This table gathers calculated density and volume per atom for 9 crystals of three elements. The calculations were done in VASP with PBE+D3(BJ). The mean atomic mass simply follows from each formula and does not come from the calculations.

```
crystal,structure,density (g/cm³),mean atomic mass (u),volume per atom (Å³)
PtRhTe4,C2/m,9.43,134.73,23.72
TaW3S8,P-6m2,7.72,82.41,17.73
HfTiTe4,C2/m,7.58,122.79,26.90
Sn3PbO4,P4mm,7.15,78.42,18.20
ZnCdO2,R3m,6.11,52.45,14.26
IrRuBr6,P-31m,6.04,96.59,26.56
W2Se3O3,Cmm2,5.34,81.57,25.37
As2P5I3,Cm,4.38,68.54,25.97
InB2N3,P-6m2,4.24,29.74,11.64
```

Crystals with a higher density mostly have a higher mean atomic mass as well. The tendency does not hold everywhere. Compare Sn3PbO4 and IrRuBr6: the density is 7.15 g/cm³ for Sn3PbO4 and 6.04 g/cm³ for IrRuBr6, while the mean atomic mass is 78.42 u for Sn3PbO4 and 96.59 u for IrRuBr6, so the mean atomic mass of Sn3PbO4 is lower. Because density equals the mean atomic mass over the volume per atom, a crystal with heavier atoms can still be the less dense one if those atoms take up enough room. This is what happens for IrRuBr6, with a volume per atom of 26.56 Å³ against 18.20 Å³ for Sn3PbO4.